Here are 10 point defects in crystals that contain oxygen, with their maximum gap near the Fermi level and maximum atomic spin moment as calculated with revPBE using SIESTA 5.4.2. The atoms sit where a prior relaxation with PBEsol placed them.

```
crystal    crystal structure                                             defect  max. gap near the Fermi level (eV)  max. spin moment of an atom (μB)
Si2SnO6                   C2                          P-doped, cell of 36 atoms                                1.41                              0.74
BaSrTi2O6                 Pm                                            12.5% V                                1.23                              0.73
ZrHf3O8                P-42m         Hf vacancy (site 2 of 2), cell of 23 atoms                                3.11                              0.69
Sr2HfTiO6               I4/m                                            16.7% N                                1.63                              0.63
NaHO                  P2_1/m  12.5% F, +0.75% biaxial strain in the (010) plane                                1.59                              0.55
LaYSc2O6                  R3         Sc vacancy (site 1 of 2), cell of 29 atoms                                3.67                              0.53
LaYH2O4                   Pm                   H interstitial, cell of 33 atoms                                2.90                              0.38
MgZnO2                 P-4m2                       Zn vacancy, cell of 31 atoms                                2.30                              0.35
Mg2SiGeO6                 R3                Mg-on-Ge antisite, cell of 40 atoms                                4.65                              0.18
CsLiMoO4               F-43m                         Pb-doped, cell of 28 atoms                                3.66                              0.14
```

By and large, the larger the maximum gap near the Fermi level, the smaller the maximum atomic spin moment. The Hf vacancy in ZrHf3O8 and NaHO with 12.5% F go against this tendency. The Hf vacancy in ZrHf3O8 has the larger maximum gap near the Fermi level (3.11 eV against 1.59 eV), yet its maximum atomic spin moment is larger than that of NaHO with 12.5% F: 0.69 μB compared with 0.55 μB.

Take the Sc vacancy in LaYSc2O6 and Pb-doped CsLiMoO4. Their maximum gaps near the Fermi level almost coincide at 3.67 eV and 3.66 eV, but their maximum atomic spin moments, 0.53 μB and 0.14 μB, are clearly apart. The Mg-on-Ge antisite in Mg2SiGeO6 tops the list for maximum gap near the Fermi level with 4.65 eV, while BaSrTi2O6 with 12.5% V comes last with 1.23 eV.